Values for minimum optical phonon frequency and shear modulus of 10 crystals that contain cobalt come from MACE-MPA-0 calculations run in MACE.

| crystal | structure | min. optical phonon at Γ (cm⁻¹) | shear modulus (GPa) |
|---|---|---|---|
| CoNiSi2P2 | R3m | 74 | 22.37 |
| CaZn5CdCo5 | P3m1 | 27 | 39.79 |
| MnCoNiS4 | Imma | 100 | 43.65 |
| TiNbAl3Co3 | R-3m | −68 | 62.79 |
| Fe3CoNiPt | P4mm | 78 | 73.19 |
| Fe3Co4Ni5 | P4/mmm | 102 | 82.68 |
| Zr4CoNi3Si4 | Pm | 101 | 83.63 |
| MnCo7 | Pmm2 | 94 | 84.94 |
| Fe6CoNi | P4/mmm | 144 | 87.44 |
| VCo2MoP4 | P-6m2 | 126 | 103.67 |

Fe6CoNi tops the table in minimum optical phonon frequency with 144 cm⁻¹, while TiNbAl3Co3 sits at the bottom with −68 cm⁻¹. The minimum optical phonon frequency and the shear modulus tend to move together: higher minimum optical phonon frequency, higher shear modulus. One exception is CoNiSi2P2. Its minimum optical phonon frequency is higher than that of TiNbAl3Co3 (74 cm⁻¹ vs −68 cm⁻¹), but its shear modulus is lower (22.37 GPa vs 62.79 GPa). MnCoNiS4 and Fe3CoNiPt also break the trend: MnCoNiS4 has the higher minimum optical phonon frequency (100 cm⁻¹ against 78 cm⁻¹), yet its shear modulus is lower (43.65 GPa against 73.19 GPa). With almost equal minimum optical phonon frequency (100 cm⁻¹ and 101 cm⁻¹), MnCoNiS4 and Zr4CoNi3Si4 still differ clearly in shear modulus (43.65 GPa and 83.63 GPa).

The table reports imaginary frequencies as negative numbers. Seeing one means the structure is not stable in this form.